Calculated maximum zone-centre phonon frequency without LO shift, formation energy and minimum optical phonon frequency of crystals that contain tellurium

Values: maximum zone-centre phonon frequency without LO shift, formation energy and minimum optical phonon frequency of 11 crystals that contain tellurium, obtained from LDA calculations run in CP2K.

| crystal | structure | max. phonon at Γ, no LO shift (cm⁻¹) | formation energy (eV/atom) | min. optical phonon at Γ (cm⁻¹) |
|---|---|---|---|---|
| Ga2TeSe | P3m1 | 297.5 | -0.421 | 13 |
| TiCu2HgTe4 | I-42m | 292.5 | -0.196 | 36 |
| GeBiSbTe4 | I-4m2 | 111.1 | 0.015 | -104 |
| In2Te3 | R-3m | 146.4 | -0.285 | 36 |
| Zn4Te3Se | Pmm2 | 217.7 | -0.475 | 50 |
| Ga4GeTe7 | P-3m1 | 178.0 | -0.170 | -46 |
| Ga2TeSe2 | R3m | 233.9 | -0.347 | -34 |
| SbAsTe2Se | P2_1/m | 201.1 | -0.118 | 49 |
| ZnSnTeSe | P4/mmm | 130.5 | -0.238 | -96 |
| ZnTeCl | Pmma | 320.1 | -0.686 | -131 |
| Pb4TeSeS2 | P3m1 | 229.4 | -0.315 | 22 |

In most pairs of crystals, the one with the higher formation energy has the lower maximum zone-centre phonon frequency without LO shift. TiCu2HgTe4 goes against this: its formation energy is higher than that of Zn4Te3Se (-0.196 eV/atom against -0.475 eV/atom), yet its maximum zone-centre phonon frequency without LO shift is higher (292.5 cm⁻¹ against 217.7 cm⁻¹). For the 3 crystals that contain zinc, the formation energy averages -0.466 eV/atom. For the others it averages -0.230 eV/atom. Of all entries, GeBiSbTe4 has the highest formation energy, at 0.015 eV/atom, while ZnTeCl has the lowest, at -0.686 eV/atom. In the phonon table, negative values mark imaginary frequencies, and any such value means the structure is unstable in this form.